Calculated band gap, effective hole mass and effective electron mass of crystals that contain aluminium

We calculated the band gap, effective hole mass and effective electron mass of 15 crystals that contain aluminium with MS2 in GPAW and give the results in the table. The crystal structures were relaxed beforehand with r2SCAN, a different method from the one used for these values.

\begin{tabular}{lrrrr}
\hline
crystal & structure & band gap (eV) & hole mass (mₑ) & electron mass (mₑ) \\
\hline
AlTlAsP & R3m & 0.49 & 0.112 & 0.047 \\
AlIn2As3 & Pm & 0.67 & 0.121 & 0.054 \\
AlGa2As3 & Cc & 1.39 & 0.212 & 0.175 \\
AlInAg2Te4 & I-4 & 0.91 & 0.241 & 0.097 \\
Al2SbP & P3m1 & 0.85 & 0.294 & 0.190 \\
AlAgTe2 & I-42d & 1.58 & 0.322 & 0.133 \\
HfAl2PbO6 & P4/mmm & 2.17 & 0.443 & 0.494 \\
ScAlO3 & cubic perovskite & 1.81 & 0.664 & 0.616 \\
LuAlGa2Se6 & R3 & 0.71 & 0.766 & 0.117 \\
CaHfAl2O6 & P4/mmm & 2.37 & 0.814 & 0.577 \\
LaScAl2O6 & P4/mmm & 2.34 & 0.856 & 0.745 \\
LuAlGa2S6 & R3 & 1.52 & 0.960 & 0.242 \\
Al2TeSe4 & I4/m & 1.76 & 0.969 & 0.725 \\
AlGaIn2O6 & Cm & 1.65 & 2.052 & 0.223 \\
AlPO4 & I-4 & 6.28 & 4.062 & 0.562 \\
\hline
\end{tabular}

In most cases a crystal whose effective electron mass is larger than another's also has an effective hole mass that is larger. This does not hold for ScAlO3 against AlGaIn2O6. With 0.616 mₑ its effective electron mass is larger than the 0.223 mₑ of AlGaIn2O6, but its effective hole mass is smaller: 0.664 mₑ compared with 2.052 mₑ. No crystal here has an effective hole mass above that of AlPO4, which is 4.062 mₑ, and none has one below that of AlTlAsP, which is 0.112 mₑ.